### Computed values of minimum direct gaps for crystals that contain germanium

We start with 7 crystals that contain germanium. Their minimum direct gaps were calculated with revPBE+D3(BJ) in GPAW 26.7.0, and the table shows the results. Keep in mind that a different method, PBEsol, was used to relax the crystal structures before these calculations were done. The mean atomic mass in the table is not a calculated result. It follows directly from the chemical formula.

```
crystal     structure  minimum direct gap (eV)  mean atomic mass (u)
SiGeO4        P-42_1m                      3.0                  27.5
Ge3N4          P6_3/m                      2.2                  39.1
SiGeSn2O8       P-4m2                      2.6                  38.8
Si3GeO8          C2/m                      3.7                  23.7
Si3Ge2SnN8         C2                      2.5                  32.9
SiGePb2O8       P-4m2                      0.7                  53.6
Si2GeN4        P2_1/m                      3.9                  26.4
```

The minimum direct gap ranges from 0.7 eV for SiGePb2O8 up to 3.9 eV for Si2GeN4. A larger minimum direct gap and a lower mean atomic mass tend to go together in these crystals, even if not every crystal fits the pattern. Look at SiGeSn2O8 and Si3Ge2SnN8 to see that the rule is not strict: SiGeSn2O8 has a larger minimum direct gap (2.6 eV against 2.5 eV), but a higher mean atomic mass (38.8 u against 32.9 u).